## Crystals that contain barium compared by mean nearest-neighbour distance and band gap

The table below lists the mean nearest-neighbour distance and band gap of 10 crystals that contain barium, as calculated with PBE in VASP. No calculation enters the mean atomic mass, which is determined by the formula of each crystal.

| crystal | structure | mean atomic mass (u) | mean nearest-neighbour distance (Å) | band gap (eV) |
|---|---|---|---|---|
| BaZn2As2 | I4/mmm | 83.6 | 2.77 | 0.0 |
| Ba2ZrS4 | I4/mmm | 70.6 | 2.70 | 0.6 |
| BaLi2SnSe4 | P-42_1m | 73.2 | 2.67 | 0.0 |
| Ba6GeTeN2 | P-6m2 | 105.2 | 2.92 | 0.2 |
| Ba4Br6O | P6_3mc | 95.0 | 2.99 | 4.1 |
| BaAu2Se2 | I4/mmm | 137.8 | 2.93 | 0.0 |
| BaAl2SnO6 | R32 | 40.6 | 2.02 | 0.3 |
| BaSrSnPbO6 | I-4 | 64.7 | 2.22 | 0.5 |
| BaSrAl7Ge | P4mm | 48.6 | 2.82 | 0.0 |
| BaIn2As2 | P6_3/mmc | 103.4 | 2.89 | 0.0 |

Among the crystals listed, Ba4Br6O has the largest mean nearest-neighbour distance, at 2.99 Å, and BaAl2SnO6 the smallest, at 2.02 Å. In general, a larger mean nearest-neighbour distance goes together with a higher mean atomic mass in this set, although the relation is not strict. An exception is BaSrAl7Ge compared with BaLi2SnSe4: its mean nearest-neighbour distance is larger, 2.82 Å against 2.67 Å, yet its mean atomic mass, 48.6 u, is lower than the 73.2 u of BaLi2SnSe4. Such calculations leave open whether all of these crystals are accessible in practice. Some of them exist only as theoretical structures.